Using PW91 in Elk 10.4.9, we computed the Fermi velocity and density of states near the Fermi level of 11 crystals of three elements. The table summarizes these results. Structural relaxation preceded these calculations and used PBEsol. Unlike the other columns, the mean atomic mass comes from the formula.

```
crystal                mean Fermi velocity (×10⁵ m/s)  mean atomic mass (u)  DOS within 0.2 eV of the Fermi level (states/eV per atom)
Si2GeC (P-4m2)                                   5.02                    35                                                        0.2
Cu2PF (P-4m2)                                    6.62                    44                                                        0.3
Cu2NF (P-4m2)                                    3.53                    40                                                        0.3
CuPdSn2 (P-3m1)                                 10.12                   102                                                        0.3
MgAuSn (half-Heusler)                            9.95                   113                                                        0.3
NbAgP2 (R-3m)                                    3.53                    66                                                        0.4
HfMoC2 (P4/mmm)                                  6.63                    75                                                        0.4
WMoN2 (P-3m1)                                    7.38                    77                                                        0.4
NiPdSn2 (P-3m1)                                  7.52                   101                                                        0.5
BaAlSi (P-6m2)                                   4.18                    64                                                        0.6
NbMoN2 (P4/mmm)                                  5.30                    54                                                        0.6
```

Averaged over the 3 crystals that contain tin, the Fermi velocity is 9.20 ×10⁵ m/s. The other crystals give a mean of 5.27 ×10⁵ m/s. Crystals with a higher mean atomic mass tend to have a higher Fermi velocity. The trend is not strict. NbAgP2 and Cu2PF run against this trend. NbAgP2 has the higher mean atomic mass (66 u against 44 u). Yet its Fermi velocity is lower (3.53 ×10⁵ m/s against 6.62 ×10⁵ m/s).